### Crystals of two elements, calculated band gaps

Calculated values (r2SCAN0, VASP) of the band gaps are tabulated for 10 crystals of two elements. Prior to these calculations, all structures had been relaxed with PBEsol. The mean atomic mass is not a calculated result. It follows from the formula.

| crystal | band gap (eV) | mean atomic mass (u) |
|---|---|---|
| WSe3 (P2_1/c) | 0.000 | 105.19 |
| MoSi2 (P6_222) | 1.339 | 50.71 |
| Li3As (Fm-3m) | 2.809 | 23.94 |
| WO3 (P2_1/c) | 3.845 | 57.96 |
| Cr2O3 (R-3c) | 5.879 | 30.40 |
| KBr (CsCl type) | 6.505 | 59.50 |
| CsBr (rock salt) | 6.614 | 106.41 |
| KBr (rock salt) | 6.768 | 59.50 |
| ZrO2 (P4_2/nmc) | 6.891 | 41.07 |
| BaF2 (fluorite) | 9.902 | 58.44 |

The band gap of BaF2, 9.902 eV, is the largest band gap in the table. At the other end stands WSe3 with 0.000 eV. In this set, the mean atomic mass and the band gap appear unrelated.